The following table summarises elastic constant C12, density, heat capacity at 300 K and Poisson's ratio for 10 crystals of space group F-43m. The values were computed in UPET at the PET-OMAD-S level.

| crystal | C12 (GPa) | density (g/cm³) | isobaric heat capacity at 300 K (J/(K·mol of atoms)) | Poisson's ratio |
|---|---|---|---|---|
| Na2AuSn | 37.66 | 7.22 | 26 | 0.33 |
| Na2LiPb | 16.63 | 4.36 | 26 | 0.33 |
| Li2AgSn | 47.50 | 5.87 | 24 | 0.31 |
| Li2AuSn | 58.03 | 8.23 | 23 | 0.33 |
| Li2CuSn | 47.12 | 5.44 | 23 | 0.27 |
| ReTeS | 66.67 | 9.08 | 23 | 0.30 |
| Li2AlAg | 45.10 | 4.08 | 23 | 0.28 |
| Li2InRh | 71.99 | 6.37 | 23 | 0.35 |
| Li2AlPd | 60.21 | 4.45 | 22 | 0.31 |
| Be5Pt | 63.79 | 7.60 | 17 | 0.17 |

Values of the elastic constant C12 range from 16.63 GPa for Na2LiPb to 71.99 GPa for Li2InRh. Crystals with a higher heat capacity at 300 K tend to have a lower elastic constant C12, though not without exceptions. An exception is seen for Li2InRh and Li2AlPd: Li2InRh has the higher heat capacity at 300 K of the two (23 J/(K·mol of atoms) against 22 J/(K·mol of atoms)), yet its elastic constant C12 is higher (71.99 GPa against 60.21 GPa). A further exception is found for Li2AgSn and Li2AlAg: Li2AgSn has the higher heat capacity at 300 K (24 J/(K·mol of atoms) against 23 J/(K·mol of atoms)), yet its elastic constant C12 is higher (47.50 GPa against 45.10 GPa). A steady increase of the elastic constant C12 is seen when one element is replaced by the next in its group: Li2CuSn 47.12 GPa, Li2AgSn 47.50 GPa, Li2AuSn 58.03 GPa.